This table holds mean nearest-neighbour distance and surface energy of 10 films that contain zinc. None of it is measured. I calculated everything with Stillinger-Weber in LAMMPS 22 Jul 2025.

| crystal | crystal structure | film | mean nearest-neighbour distance (Å) | surface energy (J/m²) |
|---|---|---|---|---|
| ZnCd2SeS2(100) | Imm2 | 8.1 Å | 2.44 | 0.925 |
| HgZnTe2(110) | I-42d | 6.7 Å | 2.68 | 0.560 |
| Zn2Cd3Se3S2(010) | Cm | 8.3 Å | 2.45 | 0.890 |
| ZnCdSeS(11-20) | R3m | 8.0 Å | 2.44 | 0.860 |
| ZnSe(110) | zinc blende | 8.0 Å | 2.45 | 0.950 |
| ZnHgS2(11-20) | R3m | 7.9 Å | 2.39 | 0.869 |
| Zn4CdTe4Se(100) | Imm2 | 8.6 Å | 2.59 | 0.730 |
| Zn4SeS3(11-20) | P3m1 | 9.6 Å | 2.36 | 1.108 |
| Zn2Cd2Te3Se(11-20) | R3m | 11.1 Å | 2.64 | 0.675 |
| Zn3TeSeS(11-20) | P3m1 | 8.2 Å | 2.44 | 0.836 |

Of all entries, Zn4SeS3(11-20) has the highest surface energy (1.108 J/m²) and HgZnTe2(110) the lowest (0.560 J/m²). Crystals with a higher surface energy mostly have a smaller mean nearest-neighbour distance. One exception: ZnSe(110) has a higher surface energy than ZnHgS2(11-20), 0.950 J/m² against 0.869 J/m², but its mean nearest-neighbour distance is larger, 2.45 Å against 2.39 Å. Averaged over the 4 crystals that contain tellurium, the surface energy is 0.700 J/m². For the others it is 0.934 J/m².